**Calculated values of substitution energy and change in volume per atom for point defects in crystals that contain silicon**

For 11 point defects in crystals that contain silicon, the substitution energy and change in volume per atom were calculated with BEEF-vdW, using VASP. The results are collected in the following table.

```
crystal   crystal structure                      defect  substitution energy (eV)  change in volume (%)
Y2Si2O7                C2/m  Sr-doped, cell of 33 atoms                     3.876                   2.6
NiSi2              fluorite  Cu-doped, cell of 48 atoms                    -0.654                   0.0
AlCo2Si2              P-3m1  Ga-doped, cell of 45 atoms                     0.551                   0.7
Nb2Si3C5               P3m1   B-doped, cell of 40 atoms                     0.913                   0.6
Mg8SiGe3              Pm-3m   P-doped, cell of 24 atoms                    -0.364                  -1.4
HfNi2Si2             I4/mmm  As-doped, cell of 45 atoms                     0.759                   0.5
PtSi                   Pnma  Zr-doped, cell of 32 atoms                     0.613                   1.1
SiGe5                  C2/m  Ga-doped, cell of 24 atoms                     0.174                   0.2
Si4GeC2                 R3m  As-doped, cell of 42 atoms                     0.320                   0.5
SiO2                 P3_221  Cd-doped, cell of 54 atoms                    10.544                   3.0
CoSi2              fluorite  Pt-doped, cell of 24 atoms                     0.886                   2.0
```

The values of the substitution energy spanned the range between Cu-doped NiSi2, with -0.654 eV, and Cd-doped SiO2, with 10.544 eV. The substitution energy and the change in volume per atom went largely together: a higher substitution energy usually came with a larger change in volume per atom. This did not hold for B-doped Nb2Si3C5 and Zr-doped PtSi. The substitution energy of B-doped Nb2Si3C5 was higher (0.913 eV against 0.613 eV), while its change in volume per atom was smaller (0.6 % against 1.1 %). Similarly, As-doped HfNi2Si2 showed a higher substitution energy than Ga-doped AlCo2Si2 (0.759 eV and 0.551 eV, respectively) and nevertheless a change in volume per atom that was smaller (0.5 % and 0.7 %). Only neutral defects were considered, with energies defined for exchange of atoms with the pure elements.